Calculated defect formation energy and maximum gap near the Fermi level of lithium interstitials in crystals that contain sulfur

The table below lists the defect formation energy and maximum gap near the Fermi level of 6 lithium interstitials in crystals that contain sulfur, calculated with r2SCAN in VASP.

| crystal | crystal structure | defect | defect formation energy (eV) | max. gap near the Fermi level (eV) |
|---|---|---|---|---|
| ZrSO | P4/nmm | Li interstitial, cell of 25 atoms | 1.7 | 1.4 |
| LiHS | Pmc2_1 | Li interstitial, cell of 25 atoms | 0.8 | 2.5 |
| ZnCd5Se3S3 | P3m1 | Li interstitial, cell of 49 atoms | -0.2 | 1.3 |
| PbS | rock salt | Li interstitial, cell of 33 atoms | -0.3 | 0.6 |
| CdHgSeS | P3m1 | Li interstitial, cell of 37 atoms | -1.0 | 0.2 |
| SnS2 | Fd-3m | Li interstitial, cell of 25 atoms | -1.8 | 1.2 |

In the majority of cases, the crystals of higher defect formation energy are also those of larger maximum gap near the Fermi level. An exception is the Li interstitial in ZrSO. Its defect formation energy (1.7 eV) is higher than that of the Li interstitial in LiHS (0.8 eV), yet its maximum gap near the Fermi level, 1.4 eV, is smaller than the 2.5 eV of the Li interstitial in LiHS. The highest defect formation energy in the table belongs to the Li interstitial in ZrSO, with 1.7 eV. At the other end of the range lies the Li interstitial in SnS2, with -1.8 eV. Only neutral defects are considered, and the energies refer to exchange of atoms with the pure elements.